This table covers 10 point defects in crystals that contain nitrogen. For each one it gives the maximum gap near the Fermi level and distance to the site's neighbours. We calculated these with PBEsol, using the unnamed plane-wave code.

| crystal | crystal structure | defect | max. gap near the Fermi level (eV) | mean distance to neighbours (Å) |
|---|---|---|---|---|
| InBiC3N6 | R3c | Si-doped, cell of 44 atoms | 1.18 | 1.8943 |
| SiGe5N8 | Pm | Sb-doped, cell of 28 atoms | 1.31 | 2.0492 |
| Mg3N2 | P6_3/mmc | P-doped, cell of 70 atoms | 1.33 | 2.4775 |
| Ge3N4 | Fd-3m | O-doped, cell of 28 atoms | 1.65 | 2.0647 |
| Al5In3N8 | Pm | Zn-doped, cell of 32 atoms | 1.71 | 2.0236 |
| SiN2 | Pa-3 | Se-doped, cell of 48 atoms | 2.30 | 2.0687 |
| GaAlN2 | P3m1 | O-doped, cell of 48 atoms | 2.31 | 1.9693 |
| ZnSiN2 | I-42d | In-doped, cell of 32 atoms | 2.79 | 2.1492 |
| MgCN2 | R-3m | Ag-doped, cell of 64 atoms | 3.08 | 2.3390 |
| AlN | rock salt | 6.25% C | 4.09 | 2.0283 |

In the table, the maximum gap near the Fermi level ranges from 1.18 eV for Si-doped InBiC3N6 to 4.09 eV for AlN with 6.25% C. So AlN with 6.25% C has the largest maximum gap near the Fermi level and Si-doped InBiC3N6 the smallest maximum gap near the Fermi level. There is no clear trend between maximum gap near the Fermi level and distance to the site's neighbours in this set of crystals. The maximum gap near the Fermi level of Sb-doped SiGe5N8 (1.31 eV) is close to that of P-doped Mg3N2 (1.33 eV). The distance to the site's neighbours is not close, though. It is 2.0492 Å for Sb-doped SiGe5N8 and 2.4775 Å for P-doped Mg3N2.